### Computed mean nearest-neighbour distance and formation energy for crystals of space group R-3m

This table gathers mean nearest-neighbour distance and formation energy for 10 crystals of space group R-3m. All of them came from r2SCAN calculations run in the unnamed plane-wave code.

```
crystal   mean nearest-neighbour distance (Å)  formation energy (eV/atom)
CuPdSi4                                  2.43                        0.04
CoNiSi4                                  2.29                       -0.43
Na4HgP2                                  2.69                       -0.47
Zr4WSi5                                  2.64                       -0.50
Ta2CS                                    2.30                       -0.79
SrPd4O8                                  2.08                       -0.84
Ce2AsN                                   2.66                       -1.50
Ti3AlN4                                  2.07                       -1.78
LaY4As5                                  2.94                       -1.83
Mg4Cu3O7                                 2.09                       -1.91
```

The largest mean nearest-neighbour distance belonged to LaY4As5 (2.94 Å), the smallest to Ti3AlN4 (2.07 Å). In this table, the formation energy and the mean nearest-neighbour distance showed no clear relation to each other.